Calculated minimum direct gap and formation energy of crystals of space group I-43m

For 10 crystals of space group I-43m, the minimum direct gap and formation energy were calculated with PBEsol using Quantum ESPRESSO. The results are given below.

| crystal | minimum direct gap (eV) | formation energy (eV/atom) |
|---|---|---|
| Li3SbO3 | 3.0 | -1.79 |
| Na3SbO3 | 3.1 | -1.56 |
| K3SbO3 | 3.1 | -1.54 |
| K3SbS4 | 2.2 | -0.89 |
| Na3SbS4 | 1.8 | -0.78 |
| Na3PSe4 | 1.0 | -0.74 |
| Li3SbS4 | 1.7 | -0.74 |
| Na3SbSe4 | 0.9 | -0.70 |
| Na3AsSe4 | 0.4 | -0.67 |
| VTl3Se4 | 1.5 | -0.48 |

In most cases, a larger minimum direct gap goes with a lower formation energy. The tendency does not hold for VTl3Se4 and Na3SbSe4. Although VTl3Se4 has the larger minimum direct gap, 1.5 eV compared with 0.9 eV, its formation energy of -0.48 eV/atom is higher than the -0.70 eV/atom of Na3SbSe4.